# Crystals of space group Pa-3: minimum direct gaps

Below you will find 9 crystals of space group Pa-3. Their minimum direct gaps were computed with HSE06@PBE in GPAW. Structure relaxation was done beforehand, using r2SCAN. The mean atomic mass does not come out of the calculations but follows from the chemical formula.

```
crystal  mean atomic mass (u)  minimum direct gap (eV)
MgF2                    20.77                      9.4
AlHO2                   15.00                      7.4
AlAs                    50.95                      1.0
MgTe2                   93.17                      1.8
RuSe2                   86.34                      1.3
SnS2O6                  30.98                      3.9
RuS2                    55.06                      2.1
SnTe2O6                 52.21                      5.3
SnSe2O6                 41.41                      4.7
```

The minimum direct gap ranges from 1.0 eV for AlAs up to 9.4 eV for MgF2. On the whole, a higher mean atomic mass goes with a smaller minimum direct gap in this table. Expect some exceptions. The tendency does not hold for MgTe2 and AlAs. The mean atomic mass of MgTe2 is 93.17 u and that of AlAs is 50.95 u, but the minimum direct gap of MgTe2 (1.8 eV) is larger than that of AlAs (1.0 eV). In the series SnS2O6 3.9 eV, SnSe2O6 4.7 eV, SnTe2O6 5.3 eV, only one element changes, moving down a group, and the minimum direct gap increases every time.